Using BEEF-vdW in VASP, we calculated the density, mean nearest-neighbour distance and density of states near the Fermi level of 13 crystals of two elements, and the results are listed below. The mean atomic mass is not a calculated result. It follows directly from the formula.

| crystal | structure | density (g/cm³) | mean atomic mass (u) | mean nearest-neighbour distance (Å) | DOS within 0.2 eV of the Fermi level (states/eV per atom) |
|---|---|---|---|---|---|
| Ti3Ir | Pm-3n | 8.83 | 84.0 | 2.583 | 1.43 |
| Ni3Sn | P6_3/mmc | 9.28 | 73.7 | 2.587 | 0.63 |
| CoPt3 | Cu3Au type | 17.93 | 161.0 | 2.763 | 1.39 |
| Co3Si | P6_3/mmc | 8.09 | 51.2 | 2.441 | 1.15 |
| CoN | zinc blende | 6.21 | 36.5 | 1.850 | 0.76 |
| BS | NiAs type | 3.27 | 21.4 | 2.220 | 0.18 |
| VW | CsCl type | 13.28 | 117.4 | 2.672 | 0.86 |
| VPt2 | Immm | 16.43 | 147.0 | 2.710 | 0.75 |
| ZrSe | WC type | 6.94 | 85.1 | 2.763 | 0.11 |
| RuSn2 | I4/mcm | 9.22 | 112.8 | 2.827 | 0.71 |
| BS | wurtzite | 2.99 | 21.4 | 1.910 | 0.34 |
| AuPt | CsCl type | 18.84 | 196.0 | 2.821 | 0.89 |
| TiSe | WC type | 6.06 | 63.4 | 2.613 | 0.24 |

On the whole, mean nearest-neighbour distance and mean atomic mass go together here: where the mean nearest-neighbour distance is larger, the mean atomic mass is usually higher too. Exceptions exist. For RuSn2, the mean nearest-neighbour distance is 2.827 Å and the mean atomic mass 112.8 u, for CoPt3 they are 2.763 Å and 161.0 u, so the mean nearest-neighbour distance of RuSn2 is larger while its mean atomic mass is lower.